Calculated Young's modulus, formation energy and mean nearest-neighbour distance of crystals that contain nickel

The table holds calculated Young's modulus, formation energy and mean nearest-neighbour distance of 6 crystals that contain nickel. Method: PET-OMat-S. Program: UPET 0.3.1.

| crystal | structure | Young's modulus (GPa) | formation energy (eV/atom) | mean nearest-neighbour distance (Å) |
|---|---|---|---|---|
| FeCo5NiPt | Immm | 232 | -0.027 | 2.5292 |
| Fe2Co3Ni2Pt | Fmm2 | 196 | -0.035 | 2.5122 |
| Fe2NiSn | Ama2 | 166 | -0.016 | 2.4908 |
| Co3Ni5Si2Ge2 | P3m1 | 141 | -0.321 | 2.3445 |
| Al4NiCu2Ir | Pmmm | 138 | -0.501 | 2.5515 |
| Hf2Ni3S2 | R-3m | 137 | -0.553 | 2.3498 |

Crystals with a higher formation energy mostly have a higher Young's modulus as well. Compare Fe2NiSn and FeCo5NiPt. For Fe2NiSn, the formation energy is -0.016 eV/atom, for FeCo5NiPt it is -0.027 eV/atom. So the formation energy of Fe2NiSn is higher. But the Young's modulus of Fe2NiSn, 166 GPa, is lower than that of FeCo5NiPt, 232 GPa. Fe2NiSn has the highest formation energy in the table, -0.016 eV/atom. The lowest formation energy belongs to Hf2Ni3S2, with -0.553 eV/atom. 3 crystals contain iron. Their mean formation energy is -0.026 eV/atom. For the others it is -0.458 eV/atom.